A table of volume per atom and band gap for crystals of space group Cm

For 15 crystals of space group Cm, the following table gives the volume per atom and band gap as calculated with vdW-DF-C09 in SIESTA. The mean atomic mass is fixed by the formula, so it is not a calculated result like the rest.

```
crystal     volume per atom (Å³)  mean atomic mass (u)  band gap (eV)
GaInBiAs                   30.44                 117.1          0.000
GaInSbAs                   29.00                  95.3          0.000
Si2Ge2SnPb                 26.70                  87.9          0.000
GaSb3Te2S4                 25.07                  81.8          0.346
Ga7InAs3P5                 22.31                  61.4          0.882
Ti2TeSe2S                  21.88                  68.9          0.000
Ti2FeTe3Se                 21.85                  87.6          0.000
Zn2SeS                     21.39                  60.4          1.650
WMoTe2S2                   20.93                  99.9          0.422
Al4BP5                     18.82                  27.4          1.118
Ni3Sn3Sb                   17.95                  93.4          0.000
Ta3NbN4O4                  13.46                  63.0          1.988
AlInO3                     11.13                  38.0          1.743
Al2GaInO6                  10.90                  33.5          2.278
AlB3PN3                    10.83                  16.6          1.049
```

On average, the band gap is 2.003 eV for the 3 crystals that contain oxygen and 0.456 eV for the rest. A larger band gap mostly goes with a lower mean atomic mass in this table, although the trend is not strict. WMoTe2S2 goes against this: its band gap is larger than that of Ti2TeSe2S (0.422 eV against 0.000 eV), yet its mean atomic mass is higher (99.9 u against 68.9 u).